Using Quantum ESPRESSO at the LDA level, we calculated the work function, surface energy and density of states near the Fermi level of 10 films with (0001) faces. The results are tabulated below.

```
crystal,crystal structure,film,work function (eV),surface energy (J/m²),DOS within 0.2 eV of the Fermi level (states/eV per atom)
Ru(0001),hcp,4.3 Å,5.381,3.1,1.289
Ni(0001),hcp,8.0 Å,5.505,2.4,1.923
Ti(0001),hcp,6.8 Å,4.733,2.3,1.951
Ti2O3(0001),R-3c,6.9 Å,3.408,2.1,1.161
Ti3Pb(0001),P6_3/mmc,9.4 Å,4.504,1.7,1.526
Cu3Sn(0001),P6_3/mmc,4.2 Å,4.793,1.3,0.470
Mo2P2O(0001),R-3m,18.6 Å,5.015,1.1,0.764
La3Sc(0001),P6_3/mmc,11.3 Å,3.599,1.0,1.746
Mg3Sn(0001),P6_3/mmc,12.8 Å,3.761,0.6,0.404
BaPb3(0001),R-3m,5.7 Å,2.931,0.5,0.454
```

In terms of density of states near the Fermi level, the extremes are Ti(0001) (1.951 states/eV per atom) and Mg3Sn(0001) (0.404 states/eV per atom). Sorting the table by surface energy shows the density of states near the Fermi level generally increasing as well, with some exceptions. Ti2O3(0001) and La3Sc(0001) go against this tendency. Ti2O3(0001) has the higher surface energy (2.1 J/m² against 1.0 J/m²), yet its density of states near the Fermi level is lower (1.161 states/eV per atom against 1.746 states/eV per atom).